Each row of the table is one of 6 crystals of space group P6/mmm, with its elastic constant C13, shear modulus and longitudinal speed of sound as obtained from HSE06 calculations in the unnamed plane-wave code.

```
crystal,C13 (GPa),shear modulus (GPa),longitudinal speed of sound (km/s)
CdRe3Ge2,100,92.03,5.07
Cu2Mo,102,84.38,5.65
IrSn,93,89.81,4.78
CoSn,71,87.23,5.42
TaCu2,86,85.92,4.84
TiCu2,70,60.60,5.46
```

Across most of the table, the crystals with a higher shear modulus are the ones with a lower longitudinal speed of sound. IrSn and CdRe3Ge2 are one counterexample. The shear modulus of CdRe3Ge2 (92.03 GPa) is higher than that of IrSn (89.81 GPa), but the longitudinal speed of sound of CdRe3Ge2 (5.07 km/s) is higher than that of IrSn (4.78 km/s). The highest longitudinal speed of sound in the table belongs to Cu2Mo (5.65 km/s), and the lowest to IrSn (4.78 km/s).